Crystals that contain gold, calculated mean nearest-neighbour distance and formation energy

The mean nearest-neighbour distance and formation energy of 7 crystals that contain gold were calculated with PET-OMat-S, using UPET, and are given in the table.

```
crystal       structure  mean nearest-neighbour distance (Å)  formation energy (eV/atom)
Ca2AgAuSb4        P-4m2                                3.050                     -0.5089
CuAuBr2            P3m1                                2.461                     -0.1549
V2CuAuS4          P-6m2                                2.283                     -0.6133
Au4As5P              Cm                                2.431                     -0.0151
Cd3Ag2Au3Pd4      P-3m1                                2.799                     -0.2290
CuAuTe2            R-3m                                2.791                      0.0036
K3Au3Bi2          P-6m2                                3.078                     -0.0555
```

CuAuTe2 has the highest formation energy at 0.0036 eV/atom. V2CuAuS4 has the lowest formation energy at -0.6133 eV/atom. Sorting by formation energy gives no clear trend in mean nearest-neighbour distance.